# Computed Debye temperature and lattice parameter a for crystals with the spinel structure

Below are calculated values for 10 crystals with the spinel structure. The table gives the Debye temperature and lattice parameter a, computed with SevenNet-0 in SevenNet 0.13.0.

```
crystal   elastic Debye temperature (K)    a (Å)
ZnGa2O4                             495   8.4589
La2CdS4                             225  11.8149
ZnAl2O4                             697   8.1779
LiMn2Se4                            185  10.6391
Cr2NiS4                             340   9.6820
ZnIn2O4                             386   9.0536
In2FeO4                             359   9.0991
Sc2CdO4                             464   9.0941
Sc2ZnO4                             552   8.8262
Ni2CuS4                             343   9.5434
```

Crystals with a higher Debye temperature mostly have a smaller lattice parameter a. Compare La2CdS4 with LiMn2Se4. The Debye temperature is 225 K for La2CdS4 and 185 K for LiMn2Se4. The lattice parameter a is 11.8149 Å for La2CdS4 and 10.6391 Å for LiMn2Se4, so it is larger for the crystal with the higher Debye temperature. The Debye temperature ranges from 185 K for LiMn2Se4 to 697 K for ZnAl2O4. Consider the series ZnAl2O4 697 K, ZnGa2O4 495 K, ZnIn2O4 386 K. One element moves down its group, and the Debye temperature goes down each time. The mean Debye temperature is 492 K for the 6 crystals that contain oxygen, and 273 K for the others.